For 18 films that contain oxygen, I calculated the mean nearest-neighbour distance and band gap with PBEsol in CP2K, and the results are in the table below.

```
crystal        crystal structure                     film  mean nearest-neighbour distance (Å)  band gap (eV)
VRuO4(010)                  Cmmm                    9.9 Å                                1.870          0.000
YAsO4(110)              I4_1/amd                    5.0 Å                                1.816          3.296
HfSnO4(100)                 Cmmm                   10.2 Å                                2.029          0.807
GeO2(001)                 rutile                    5.8 Å                                1.825          1.937
Ta2O5(010)                  Cmmm                   13.1 Å                                1.918          0.952
ZrGeO4(001)               I4_1/a                    7.9 Å                                1.851          3.687
Sr2PdO3(010)                Immm                    4.0 Å                                2.138          0.580
ZnO(110)                P4_2/mnm                   13.7 Å                                1.923          0.951
ZnCdO2(010)               Pmc2_1                    6.0 Å                                1.969          1.040
HfO2(001)                 rutile                    8.0 Å                                1.978          3.296
TaAlO4(001)                 P2/c                    4.9 Å                                1.833          2.815
BaSrSnO4(001)                  –  13 Å, Sr at the surface                                2.253          2.447
LuScO3(001)                 C2/m                    5.9 Å                                2.091          3.635
LaNbO4(001)               I4_1/a                   11.7 Å                                1.958          3.859
RuO2(100)               P4_2/mnm                   11.2 Å                                1.928          0.000
ZnMoO4(110)                 P2/c                   10.8 Å                                1.834          2.180
TiO2(001)               I4_1/amd                    4.8 Å                                1.919          1.754
Ga2O3(0001)                 R-3c                    4.5 Å                                1.840          2.272
```

For RuO2(100) and TiO2(001), a similar mean nearest-neighbour distance (1.928 Å, 1.919 Å) goes with a clearly different band gap (0.000 eV, 1.754 eV). As far as this table goes, knowing the mean nearest-neighbour distance tells you little about the band gap.